For 9 point defects in crystals that contain arsenic, the table gives the outward shift of the neighbours and maximum shift of a host atom. The values come from calculations with GFN1-xTB, carried out in tblite.

```
crystal     crystal structure                                                      defect  mean outward shift of neighbours (Å)  max. shift of a host atom (Å)
Ga5InAsP5                P3m1                         Ga-on-As antisite, cell of 48 atoms                                  0.04                           0.19
AlGa5As4P2                 Pm                  As vacancy (site 2 of 4), cell of 23 atoms                                 -0.18                           0.69
Ga3AlAs4                   Cm           As-on-Ga antisite (site 1 of 3), cell of 32 atoms                                  0.11                           0.44
In6SbAs2P3              P-4m2                         Sb-on-As antisite, cell of 24 atoms                                  0.16                           0.58
Al4GaAs2P3                R3m  P-on-As antisite (next to 1 Al and 3 Ga), cell of 30 atoms                                 -0.05                           0.08
GaAlAs2                    Cm                  As vacancy (site 6 of 6), cell of 35 atoms                                 -0.34                           0.60
GaAs                NiAs type                         As-on-Ga antisite, cell of 36 atoms                                 -0.03                           0.06
AlGa3As3P                 R3m  P-on-As antisite (next to 1 Al and 3 Ga), cell of 32 atoms                                 -0.04                           0.06
AlGa7As8                   Cm                  Ga vacancy (site 4 of 5), cell of 31 atoms                                 -0.13                           0.17
```

The maximum shift of a host atom does not follow the outward shift of the neighbours in any evident way.